Crystals that contain tellurium: calculated minimum direct gaps

Calculations with WC in GPAW 26.7.0 supplied the minimum direct gaps shown here for 6 crystals that contain tellurium. Geometries come from an earlier relaxation with LDA. Mean atomic mass is not a calculated result but follows from the chemical formula.

| crystal | mean atomic mass (u) | minimum direct gap (eV) |
|---|---|---|
| ZnCd5Te6 (P3m1) | 116 | 0.72 |
| ZnCd2Te2Se (Imm2) | 104 | 0.61 |
| Zn2TeSe (P3m1) | 84 | 0.52 |
| Cs4WTeO6 (P3) | 78 | 2.24 |
| WMo2TeO12 (Imm2) | 43 | 1.15 |
| Li2TeO3 (Cc) | 32 | 3.07 |

Among all entries, Li2TeO3 shows the largest minimum direct gap (3.07 eV) and Zn2TeSe the smallest (0.52 eV). In general, a larger minimum direct gap goes with a lower mean atomic mass in this table. ZnCd5Te6 and Zn2TeSe run against this tendency: ZnCd5Te6 has the larger minimum direct gap of the two (0.72 eV against 0.52 eV), yet its mean atomic mass is higher (116 u against 84 u). Averaged over the 3 crystals that contain oxygen, the minimum direct gap is 2.15 eV. For the rest, it is 0.62 eV.